We calculated the lattice parameter a and density of states near the Fermi level of 6 crystals of the Cu3Au type that contain tungsten with PBE, using SIESTA, and collected the results in the table below.

| crystal | a (Å) | DOS within 0.2 eV of the Fermi level (states/eV per atom) |
|---|---|---|
| Co3W | 3.60 | 0.67 |
| Zn3W | 3.84 | 0.23 |
| Ru3W | 3.86 | 0.92 |
| Ir3W | 3.90 | 0.70 |
| NiW3 | 3.90 | 0.83 |
| NbW3 | 4.08 | 1.47 |

The range of lattice parameter a runs from 3.60 Å for Co3W up to 4.08 Å for NbW3. Ordering the crystals by rising density of states near the Fermi level puts them roughly in order of rising lattice parameter a too. Ru3W and Ir3W run the other way. The density of states near the Fermi level of Ru3W, at 0.92 states/eV per atom, is higher than the 0.70 states/eV per atom of Ir3W, yet the lattice parameter a of Ru3W is smaller, at 3.86 Å against 3.90 Å.